Calculated work function and density of states near the Fermi level for films with (10-10) faces

The work function and density of states near the Fermi level in the following table were computed in VASP with PBEsol, for 6 films with (10-10) faces. The crystal structures were relaxed beforehand with a different method, LDA.

| crystal | crystal structure | film | work function (eV) | DOS within 0.2 eV of the Fermi level (states/eV per atom) |
|---|---|---|---|---|
| NiPd(10-10) | R-3m | 6.1 Å | 5.06 | 1.611 |
| Ru(10-10) | hcp | 7.0 Å | 4.95 | 1.376 |
| GeSn(10-10) | NiAs type | 10.1 Å | 4.06 | 0.435 |
| ScRuGe(10-10) | P-62m | 17.8 Å | 4.01 | 0.493 |
| TiS(10-10) | NiAs type | 5.5 Å | 3.96 | 0.636 |
| ZrN(10-10) | NiAs type | 8.2 Å | 3.42 | 0.384 |

The work function ranges from 3.42 eV for ZrN(10-10) to 5.06 eV for NiPd(10-10). Crystals with a larger work function mostly have a higher density of states near the Fermi level as well. Compare GeSn(10-10) and TiS(10-10): the work function is larger for GeSn(10-10) (4.06 eV, against 3.96 eV), but the density of states near the Fermi level is lower (0.435 states/eV per atom, against 0.636 states/eV per atom).